### Calculated values of maximum zone-centre phonon frequency without LO shift and lattice parameter c for crystals of the WC type

This table gives the maximum zone-centre phonon frequency without LO shift and lattice parameter c of 7 crystals of the WC type. All values were calculated with PBEsol using SIESTA.

```json
[
  {"crystal": "AlAg", "max. phonon at Γ, no LO shift (cm⁻¹)": 275, "c (Å)": 4.40},
  {"crystal": "ZrHf", "max. phonon at Γ, no LO shift (cm⁻¹)": 139, "c (Å)": 5.08},
  {"crystal": "WSi", "max. phonon at Γ, no LO shift (cm⁻¹)": 410, "c (Å)": 3.52},
  {"crystal": "HgPb", "max. phonon at Γ, no LO shift (cm⁻¹)": 105, "c (Å)": 5.07},
  {"crystal": "AgRu", "max. phonon at Γ, no LO shift (cm⁻¹)": 220, "c (Å)": 4.74},
  {"crystal": "WN", "max. phonon at Γ, no LO shift (cm⁻¹)": 486, "c (Å)": 2.89},
  {"crystal": "CdPd", "max. phonon at Γ, no LO shift (cm⁻¹)": 206, "c (Å)": 4.42}
]
```

There is a general tendency for the lattice parameter c to be smaller when the maximum zone-centre phonon frequency without LO shift is higher. This does not hold for ZrHf and HgPb. Although the maximum zone-centre phonon frequency without LO shift of ZrHf is higher (139 cm⁻¹ compared with 105 cm⁻¹), its lattice parameter c of 5.08 Å is larger than the 5.07 Å of HgPb. The lowest maximum zone-centre phonon frequency without LO shift in this set is that of HgPb (105 cm⁻¹), and the highest is that of WN (486 cm⁻¹).